Results for crystals of space group Pm that contain silicon (density of states near the Fermi level and lattice parameter b)

I calculated the density of states near the Fermi level and lattice parameter b of 15 crystals of space group Pm that contain silicon with PBEsol, using VASP, and the values are collected in the table below.

| crystal | DOS within 0.2 eV of the Fermi level (states/eV per atom) | b (Å) |
|---|---|---|
| ZrHf2TiSi4 | 0.26 | 3.728 |
| Ti2PtMoSi4 | 0.46 | 3.630 |
| CoNi2AuSi4 | 0.29 | 3.438 |
| Si4Sn3C | 0.20 | 3.721 |
| ZrTaPd2Si4 | 0.33 | 3.643 |
| Ti2Ni2Si3Ge | 0.57 | 2.837 |
| Ni3PdSi2Ge2 | 0.28 | 3.401 |
| Hf2NiPtSi4 | 0.28 | 3.946 |
| Co2Pt2SiGe3 | 0.22 | 3.533 |
| Ti2TaNi2Si3 | 0.85 | 3.470 |
| HfTa2WSi4 | 0.48 | 3.962 |
| ZrHfTi2Si4 | 0.29 | 3.694 |
| Pt4SiPb3 | 0.35 | 3.688 |
| Ni3RuSi3Ge | 0.23 | 3.074 |
| ZrTi3Si4 | 0.30 | 3.660 |

The density of states near the Fermi level ranges from 0.20 states/eV per atom for Si4Sn3C up to 0.85 states/eV per atom for Ti2TaNi2Si3. I can't find any clear relation between lattice parameter b and density of states near the Fermi level in this table. Among the 3 crystals that contain tantalum, the mean density of states near the Fermi level is 0.55 states/eV per atom, compared with 0.31 states/eV per atom for the remaining ones.